# Films with (101) faces: electron affinity and surface energy

For 12 films with (101) faces, the electron affinity and surface energy were obtained from PBEsol calculations carried out with VASP, and the results are collected in the following table.

\begin{tabular}{lrrrr}
\hline
crystal & crystal structure & film & electron affinity (eV) & surface energy (J/m²) \\
\hline
BaSrCl4(101) & P4/mmm & 12.3 Å & 2.0 & 0.19 \\
Na4SeS(101) & P4/mmm & 7.7 Å & 1.8 & 0.25 \\
SrCaF4(101) & P4/mmm & 6.5 Å & 1.3 & 0.38 \\
TeO2(101) & P4\_32\_12 & 8.1 Å & 3.8 & 0.38 \\
InTe(101) & I4/mcm & 8.1 Å & 4.1 & 0.43 \\
SrAlGaSe4(101) & P4/nbm & 7.2 Å & 3.7 & 0.63 \\
LaBiSe2O(101) & P4/nmm & 7.9 Å & 4.2 & 0.64 \\
NaMgSb(101) & P4/nmm & 11.8 Å & 4.1 & 0.66 \\
Ba3In2O6(101) & I4/mmm & 12.3 Å & 3.5 & 0.69 \\
Gd2SeO2(101) & I4/mmm & 3.6 Å & 2.4 & 0.72 \\
LiMgN(101) & P4\_2/mmc & 11.5 Å & 2.0 & 0.78 \\
SiO2(101) & rutile & 9.0 Å & 3.3 & 2.19 \\
\hline
\end{tabular}

Within this set, the surface energy does not follow the electron affinity in any recognizable way. For the 5 crystals that contain oxygen, the surface energy averages 0.92 J/m². The other crystals have a mean value of 0.47 J/m².